For each of 18 arsenic vacancies, the table gives the outward shift of the neighbours, defect formation energy and maximum shift of a host atom as calculated with SevenNet-l3i5 in SevenNet.

| crystal | crystal structure | defect | mean outward shift of neighbours (Å) | defect formation energy (eV) | max. shift of a host atom (Å) |
|---|---|---|---|---|---|
| Al7As6P | R3m | As vacancy (site 6 of 6), cell of 41 atoms | -0.381 | 3.54 | 0.518 |
| Al2AsP | P3m1 | As vacancy, cell of 35 atoms | -0.217 | 3.51 | 0.397 |
| AlIn2AsP2 | Imm2 | As vacancy, cell of 29 atoms | 0.019 | 3.17 | 0.241 |
| Al2Ga2SbAs3 | Amm2 | As vacancy (site 2 of 2), cell of 47 atoms | -0.181 | 2.97 | 0.600 |
| AlGa2As3 | P3m1 | As vacancy (next to 1 Al and 3 Ga), cell of 23 atoms | -0.062 | 2.89 | 0.073 |
| Al2Ga3As5 | R3m | As vacancy (site 3 of 5), cell of 39 atoms | -0.203 | 2.87 | 0.843 |
| Al2GaSbAs2 | P3m1 | As vacancy (next to 1 Al and 3 Ga), cell of 23 atoms | -0.490 | 2.63 | 1.462 |
| GaIn3As3P | Amm2 | As vacancy (next to 2 Ga and 2 In), cell of 31 atoms | 0.011 | 2.58 | 0.191 |
| Al2In4Sb3As3 | Cm | As vacancy (site 2 of 3), cell of 23 atoms | 0.234 | 2.31 | 1.011 |
| MgSiAs2 | I-42d | As vacancy, cell of 31 atoms | -0.366 | 2.18 | 0.575 |
| AlInAs2 | R3m | As vacancy (next to 1 Al and 3 In), cell of 31 atoms | -0.429 | 1.88 | 0.594 |
| AlIn4As5 | R3m | As vacancy (site 1 of 5), cell of 29 atoms | -0.431 | 1.88 | 1.104 |
| AlIn6As7 | I-4m2 | As vacancy (site 2 of 4), cell of 27 atoms | -0.294 | 1.87 | 1.104 |
| In4Sb3As | P-4m2 | As vacancy, cell of 31 atoms | -0.247 | 1.77 | 0.706 |
| CoAs2 | P2_1/c | As vacancy (site 2 of 2), cell of 35 atoms | 0.106 | 1.66 | 0.168 |
| MoAs | P6_3/mmc | As vacancy, cell of 31 atoms | -0.279 | 1.29 | 0.450 |
| RbZn4As3 | P4/mmm | As vacancy (8-fold site), cell of 31 atoms | -0.333 | 1.08 | 0.342 |
| Ga2AsN | R3m | As vacancy, cell of 27 atoms | -0.294 | 0.55 | 0.516 |

Values of defect formation energy range from 0.55 eV for the As vacancy in Ga2AsN to 3.54 eV for the As vacancy in Al7As6P. The outward shift of the neighbours does not follow the defect formation energy in any clear way here. Of the entries, 4 contain phosphorus. Their mean defect formation energy is 3.20 eV, compared with 1.99 eV for the others. The As vacancy in Al2GaSbAs2 and the As vacancy in GaIn3As3P have nearly the same defect formation energy (2.63 eV and 2.58 eV) but clearly different outward shift of the neighbours: -0.490 Å against 0.011 Å. The pure elements serve as the reservoir for exchanged atoms, and all defects are neutral.